This table gives calculated net spin moment per atom and formation energy for 13 crystals of three elements. All values come from PBEsol calculations that we run in the unnamed code.

| crystal | structure | net moment per atom (μB) | formation energy (eV/atom) |
|---|---|---|---|
| TaVO4 | Pnc2 | 0.333 | -2.64 |
| TiV3O6 | R3 | 0.121 | -2.53 |
| LiMn2O4 | Imma | 0.963 | -1.72 |
| Li2FeCl4 | Cmmm | 0.571 | -1.38 |
| Cd3CoO4 | Pm | 0.000 | -0.88 |
| GdMgGa | P-62m | 2.343 | -0.51 |
| MnCdSe2 | Cm | 0.000 | -0.41 |
| Ta2CrC3 | C2/m | 0.305 | -0.39 |
| Al2Fe6C | P4/mmm | 1.081 | -0.22 |
| MnCrAs2 | Pnnm | 1.174 | -0.19 |
| MnCo2Sn | Heusler | 1.254 | -0.11 |
| V2Zn5Pt | C222 | 0.329 | -0.05 |
| NbCoAg | Imma | 0.291 | 0.36 |

With a net spin moment per atom of 0.333 μB for TaVO4 and 0.329 μB for V2Zn5Pt, the two crystals are almost equal in this respect, yet the formation energy is -2.64 eV/atom for TaVO4 and -0.05 eV/atom for V2Zn5Pt. In this table, the net spin moment per atom and the formation energy show no clear relation.